Table of calculated mean nearest-neighbour distance and work function: films that contain tellurium

Below are 18 films that contain tellurium, each with its mean nearest-neighbour distance and work function as calculated with PBE in Quantum ESPRESSO.

| crystal | crystal structure | film | mean nearest-neighbour distance (Å) | work function (eV) |
|---|---|---|---|---|
| NbTe4(110) | P4/mcc | 14.0 Å | 2.8634 | 4.01 |
| CrTe(001) | rock salt | 17.2 Å | 2.8251 | 4.10 |
| Nb3Te4(0001) | P6_3/m | 7.3 Å | 2.7273 | 4.41 |
| NiPdTeSe(11-20) | P3m1 | 4.0 Å | 2.4343 | 4.52 |
| InTe(001) | rock salt | 9.4 Å | 3.1161 | 4.53 |
| CoTe(11-20) | NiAs type | 7.9 Å | 2.5087 | 4.56 |
| Li2GaPTe(110) | – | 10 Å, Li at the surface | 2.5393 | 4.58 |
| ReTeS(001) | F-43m | 10.2 Å | 2.4733 | 4.61 |
| MnZnTe2(10-10) | P-3m1 | 3.6 Å | 2.8115 | 4.62 |
| Ni2Pd3Te5(11-20) | – | 10 Å, Ni at the surface | 2.6358 | 4.64 |
| PdTe(11-20) | – | 10 Å, Pd at the surface | 2.7361 | 4.69 |
| Pd3Pt2Te5(11-20) | – | 10 Å, Pt at the surface | 2.7284 | 4.75 |
| Pd2TeSe(11-20) | P-6m2 | 6.1 Å | 2.6077 | 4.76 |
| CoTe2(010) | Pnnm | 12.6 Å | 2.5280 | 4.76 |
| PdTe2(10-10) | CdI2 type | 7.1 Å | 2.6774 | 4.80 |
| TeSe(110) | P4/mmm | 11.6 Å | 2.8995 | 4.93 |
| NiTe2(10-10) | CdI2 type | 6.6 Å | 2.5418 | 4.96 |
| Pt3Te2Se4(100) | C2/m | 10.1 Å | 2.5266 | 5.28 |

The largest work function belongs to Pt3Te2Se4(100) (5.28 eV), the smallest to NbTe4(110) (4.01 eV). In this table, the work function and the mean nearest-neighbour distance show no clear relation. The work function hardly separates NiPdTeSe(11-20) (4.52 eV) from InTe(001) (4.53 eV), while the mean nearest-neighbour distance does: 2.4343 Å against 3.1161 Å. Among the 4 crystals that contain selenium, the mean work function is 4.87 eV, against 4.57 eV for all other entries.